**Crystals of three elements and their band gap and maximum atomic spin moment**

Here we compare 7 crystals of three elements. For each, the table gives the band gap and maximum atomic spin moment. These were calculated with B3LYP, using VASP 6.6.1. The geometries come from an earlier relaxation with PBEsol.

```json
[
  {"crystal": "Ni3TeO6 (R3)", "band gap (eV)": 2.8, "max. spin moment of an atom (μB)": 1.68},
  {"crystal": "Cr2CdSe4 (spinel)", "band gap (eV)": 1.6, "max. spin moment of an atom (μB)": 3.07},
  {"crystal": "CoPtF6 (R-3)", "band gap (eV)": 3.2, "max. spin moment of an atom (μB)": 2.74},
  {"crystal": "NaMnO2 (P-1)", "band gap (eV)": 4.1, "max. spin moment of an atom (μB)": 3.65},
  {"crystal": "NiPtF6 (R-3)", "band gap (eV)": 4.3, "max. spin moment of an atom (μB)": 1.76},
  {"crystal": "NaCrS2 (R-3m)", "band gap (eV)": 2.8, "max. spin moment of an atom (μB)": 3.04},
  {"crystal": "Ca3Mn2O7 (Cmcm)", "band gap (eV)": 2.1, "max. spin moment of an atom (μB)": 2.78}
]
```

There is no clear tendency linking the band gap to the maximum atomic spin moment here. The largest maximum atomic spin moment in the table is that of NaMnO2. The smallest is that of Ni3TeO6.